### Computed values for crystals of space group Pmmm that contain oxygen: effective hole mass and band gap

The table lists the effective hole mass and band gap of 6 crystals of space group Pmmm that contain oxygen. The values were calculated with PBE in CP2K 2026.2. The crystal structures had been relaxed with r2SCAN before these calculations.

| crystal | hole mass (mₑ) | band gap (eV) |
|---|---|---|
| ZrSiGeSnO8 | 2.2 | 1.140 |
| HfSi2GeO8 | 1.8 | 1.799 |
| HfSiSn2O8 | 2.2 | 1.576 |
| Zr3GeO8 | 2.1 | 1.291 |
| Zr2SiGeO8 | 2.5 | 1.249 |
| SrHfSnPbO6 | 0.6 | 3.313 |

Most crystals with a larger effective hole mass show a smaller band gap. HfSiSn2O8 and Zr3GeO8 are an exception. HfSiSn2O8 has the larger effective hole mass (2.2 mₑ against 2.1 mₑ). Yet its band gap is larger, at 1.576 eV against 1.291 eV.